## Results on minimum optical phonon frequency and mean nearest-neighbour distance for crystals of two elements

The following table gives calculated values for 8 crystals of two elements. The minimum optical phonon frequency and mean nearest-neighbour distance were computed with PBE+D3, and all runs were performed with CP2K.

\begin{tabular}{lrrr}
\hline
crystal & structure & min. optical phonon at Γ (cm⁻¹) & mean nearest-neighbour distance (Å) \\
\hline
SiC & R-3m & 204.04 & 1.7563 \\
PbO & P4/nmm & 75.30 & 2.3535 \\
SiSn & R-3m & 54.34 & 2.4907 \\
Ge9Sn & Imm2 & 53.12 & 2.5109 \\
Bi2S3 & R-3m & 43.37 & 2.8056 \\
InAs & wurtzite & 36.66 & 2.6633 \\
BaSb2 & P6/mmm & -62.63 & 3.2598 \\
In2Se3 & R-3m & -66.43 & 2.7374 \\
\hline
\end{tabular}

The table shows a tendency for the mean nearest-neighbour distance to decrease as the minimum optical phonon frequency increases, though not without exceptions. One departure from the trend concerns Bi2S3 and InAs. With a minimum optical phonon frequency of 43.37 cm⁻¹, Bi2S3 lies above InAs at 36.66 cm⁻¹, but its mean nearest-neighbour distance, 2.8056 Å, is larger than that of InAs, 2.6633 Å.

Where a phonon frequency in the table is listed as negative, the frequency is in fact imaginary. This means that the crystal is not stable in the structure considered.